The following table gathers calculated gap between filled and empty levels and maximum atomic spin moment for 6 point defects in crystals that contain cadmium. The calculations were performed in VASP at the r2SCAN level. Before these calculations, the structures were relaxed using PBEsol.

```
crystal    crystal structure                                      defect  gap between filled and empty levels (eV)  max. spin moment of an atom (μB)
Mg2ZnCdO4               P3m1                Cd vacancy, cell of 31 atoms                                     0.000                              0.47
ScAlCdO4                 R3m                Cd vacancy, cell of 27 atoms                                     0.101                              0.43
ZnCdO2                  P3m1                Cd vacancy, cell of 35 atoms                                     0.000                              0.33
Mg3CdF8                 Cmmm  Mg vacancy (site 1 of 2), cell of 23 atoms                                     0.000                              0.28
CdSeO3                  Pnma                                      25% Sb                                     0.571                              0.25
Cs4CdAsP                 R3m                  Bi-doped, cell of 28 atoms                                     0.598                              0.24
```

Taken as a whole, the table shows the maximum atomic spin moment decreasing as the gap between filled and empty levels increases, albeit not in every case. The tendency does not hold for the Cd vacancy in ScAlCdO4 and the Mg vacancy in Mg3CdF8. Although the gap between filled and empty levels of the Cd vacancy in ScAlCdO4 is larger (0.101 eV as against 0.000 eV), its maximum atomic spin moment of 0.43 μB is larger than the 0.28 μB of the Mg vacancy in Mg3CdF8.